# Calculated band gaps of crystals of space group R-3m that contain germanium

The table lists the band gaps of 10 crystals of space group R-3m that contain germanium, calculated with r2SCAN+rVV10 in VASP. Input structures were relaxed with PBE in a separate step. The mean atomic mass is not a calculated quantity. It follows directly from the chemical formula.

```
crystal,mean atomic mass (u),band gap (eV)
GePb,139.91,0.000
PtGe,133.86,0.000
GeSn,95.67,0.000
Mn3Fe3Ge2,59.70,0.000
CaLi4CdGe2,40.69,0.000
GeC,42.32,0.613
SiGe,50.36,0.616
Si4Ge,36.99,0.678
SiGe5N8,35.95,2.514
Si5GeN8,23.22,2.872
```

Averaged over the 4 crystals that contain silicon, the band gap is 1.670 eV. The other crystals average 0.102 eV. Crystals with a larger band gap tend to have a lower mean atomic mass. SiGe deviates from this trend: its band gap (0.616 eV) exceeds that of CaLi4CdGe2 (0.000 eV), yet its mean atomic mass (50.36 u) is higher than that of CaLi4CdGe2 (40.69 u).